For 6 crystals of three elements, the net spin moment per atom and density of states near the Fermi level were determined by calculation. The method was LDA and the code was SIESTA 5.4.2. Structural relaxation was carried out beforehand at the PBEsol level. The mean atomic mass listed in the table is obtained from the composition alone and not from the calculations.

| crystal | structure | mean atomic mass (u) | net moment per atom (μB) | DOS within 0.2 eV of the Fermi level (states/eV per atom) |
|---|---|---|---|---|
| Fe3Ni2Pt | Cmmm | 80.0 | 1.592 | 0.656 |
| FeCo6Pd | Pmm2 | 64.5 | 1.548 | 0.951 |
| Co2PdPt | Pmmm | 104.8 | 1.068 | 1.228 |
| FeCo6Sb | P4/mmm | 66.4 | 1.039 | 1.682 |
| Co5NiSi3 | Amm2 | 48.6 | 0.308 | 1.111 |
| HfCoSi | half-Heusler | 88.5 | 0.175 | 1.673 |

Values of the net spin moment per atom range from 0.175 μB for HfCoSi to 1.592 μB for Fe3Ni2Pt. A larger net spin moment per atom is, for the most part, accompanied by a lower density of states near the Fermi level. One exception is Co2PdPt relative to Co5NiSi3. The net spin moment per atom is 1.068 μB for Co2PdPt and 0.308 μB for Co5NiSi3, but the density of states near the Fermi level of Co2PdPt, 1.228 states/eV per atom, is higher than the 1.111 states/eV per atom of Co5NiSi3. The mean net spin moment per atom is 1.393 μB for the 3 crystals that contain iron and 0.517 μB for all others.